Formation energies of crystals of space group Pmmm that contain sulfur

The formation energies of 15 crystals of space group Pmmm that contain sulfur were calculated with PBEsol, using VASP 6.6.1, and are given in the table. The mean atomic mass column comes from the formula, not from the calculations.

```
crystal      formation energy (eV/atom)  mean atomic mass (u)
Sc2ZrAs2S2                      -1.3695                  56.4
LiAlS2                          -0.8872                  24.5
ZrHfSiSnS8                      -0.8711                  56.1
LiGaS2                          -0.6264                  35.2
Pb4Se3S                         -0.5375                 137.2
PbSnS2                          -0.5003                  97.5
Sn4Se3S                         -0.4426                  93.0
Sn3PbTeSe2S                     -0.4201                 110.1
Cd4TeSe2S                       -0.4116                  95.9
Cd8Te7S                         -0.2698                 114.0
Si2GeSnS8                       -0.2427                  42.0
NiGe3S4                         -0.2215                  50.6
Ge4TeSeS2                       -0.1551                  70.2
Hg8Te7S                         -0.0512                 158.1
NiS3                             0.0089                  38.7
```

Formation energy is highest for NiS3 (0.0089 eV/atom) and lowest for Sc2ZrAs2S2 (-1.3695 eV/atom). No clear relation between formation energy and mean atomic mass shows in this table. The 3 crystals that contain germanium have a mean formation energy of -0.2064 eV/atom, the rest -0.5315 eV/atom.